Calculations with PW91, performed in SIESTA 5.4.2, provide the minimum direct gap, electron affinity and ionisation energy of the 18 films with (110) faces gathered in the following table. The geometries were taken from an earlier relaxation with PBEsol.

```
crystal        crystal structure                     film  minimum direct gap (eV)  electron affinity (eV)  ionisation energy (eV)
SnSiO4(110)               C222_1                   10.2 Å                     2.69                     5.9                   8.364
V2Zn2O7(110)                C2/m                    5.0 Å                     2.47                     4.9                   7.353
In2Si2O7(110)               C2/m                    5.2 Å                     2.13                     5.2                   7.244
ZrTiO4(110)                 C2/m                   10.9 Å                     3.17                     3.9                   7.044
Si2N2O(110)                    –    9 Å, N at the surface                     3.84                     3.1                   6.742
Al5B2N7(110)                   –   11 Å, B at the surface                     1.44                     5.2                   6.489
Al5Ga2N7(110)                  –  11 Å, Ga at the surface                     2.55                     3.4                   5.923
AlN(110)                       –  11 Å, Al at the surface                     2.70                     2.9                   5.580
Sn2SeS3(110)                Imm2                    5.2 Å                     1.29                     4.5                   5.503
GaCuSe2(110)               I-42d                    5.9 Å                     0.98                     4.6                   5.291
CdGeAs2(110)               I-42d                    4.2 Å                     1.04                     4.2                   5.251
Ba2YNbO6(110)              Fm-3m                   11.9 Å                     2.86                     2.1                   4.942
GaAs(110)            zinc blende                    6.0 Å                     0.92                     4.7                   4.939
InAs(110)            zinc blende                    6.5 Å                     0.99                     4.4                   4.880
TiTaO4(110)               I4_1md                    9.5 Å                     0.37                     4.4                   4.607
Al5In2N7(110)                  –  11 Å, In at the surface                     0.53                     3.9                   4.479
HfNiSi(110)         half-Heusler                    4.0 Å                     0.33                     3.3                   3.586
YSc4N5(110)               I4/mmm                    4.6 Å                     0.27                     2.5                   2.760
```

Crystals with a higher ionisation energy tend to have a larger minimum direct gap as well. An example of an exception is provided by Al5B2N7(110) and Ba2YNbO6(110). The ionisation energy is higher for Al5B2N7(110) (6.489 eV) than for Ba2YNbO6(110) (4.942 eV), but the minimum direct gap is smaller for Al5B2N7(110), at 1.44 eV against 2.86 eV. For the 7 entries that contain oxygen, the mean minimum direct gap comes to 2.50 eV. The other entries average 1.19 eV. The crystals Ba2YNbO6(110) and GaAs(110) have nearly the same ionisation energy, 4.942 eV and 4.939 eV, yet their minimum direct gaps differ clearly, at 2.86 eV and 0.92 eV. Of all entries, Si2N2O(110) shows the largest minimum direct gap and YSc4N5(110) the smallest.